**Memo on maximum zone-centre phonon frequency without LO shift, volume per atom and minimum optical phonon frequency of crystals of four elements**

For 7 crystals of four elements I calculated the maximum zone-centre phonon frequency without LO shift, volume per atom and minimum optical phonon frequency with PBEsol in Quantum ESPRESSO. The results are in the table that follows. Mean atomic masses are taken from the formulas, not from the calculations.

| crystal | structure | max. phonon at Γ, no LO shift (cm⁻¹) | mean atomic mass (u) | volume per atom (Å³) | min. optical phonon at Γ (cm⁻¹) |
|---|---|---|---|---|---|
| MgAlHC | P4/mmm | 897 | 16.08 | 9.9 | 192.6 |
| Mg4TiSiO8 | F-43m | 801 | 21.51 | 10.0 | 183.4 |
| Mg2Zn2Se3S | P3m1 | 338 | 56.04 | 23.3 | 38.7 |
| Zr2SiGeS2 | P-4m2 | 325 | 57.88 | 16.9 | 129.6 |
| RbCaInP2 | P-4m2 | 319 | 60.46 | 33.2 | 46.8 |
| LaCuSO | P4/nmm | 466 | 62.63 | 16.2 | 69.0 |
| BaHf2PbO6 | P4/mmm | 769 | 79.75 | 14.1 | -79.0 |

RbCaInP2 has the largest volume per atom in the table, at 33.2 Å³, and MgAlHC the smallest volume per atom, at 9.9 Å³. Maximum zone-centre phonon frequency without LO shift and volume per atom broadly move in opposite directions. Most crystals with a higher maximum zone-centre phonon frequency without LO shift have a smaller volume per atom. An example against the trend: Mg2Zn2Se3S has a higher maximum zone-centre phonon frequency without LO shift than Zr2SiGeS2, 338 cm⁻¹ compared with 325 cm⁻¹, and still a larger volume per atom, 23.3 Å³ compared with 16.9 Å³. The maximum zone-centre phonon frequency without LO shift of Zr2SiGeS2, 325 cm⁻¹, is close to that of RbCaInP2, 319 cm⁻¹. Their volumes per atom are not close: 16.9 Å³ for Zr2SiGeS2 and 33.2 Å³ for RbCaInP2. A negative value in this phonon table stands for an imaginary frequency. Where one appears, I take it to mean that the structure is not stable as given.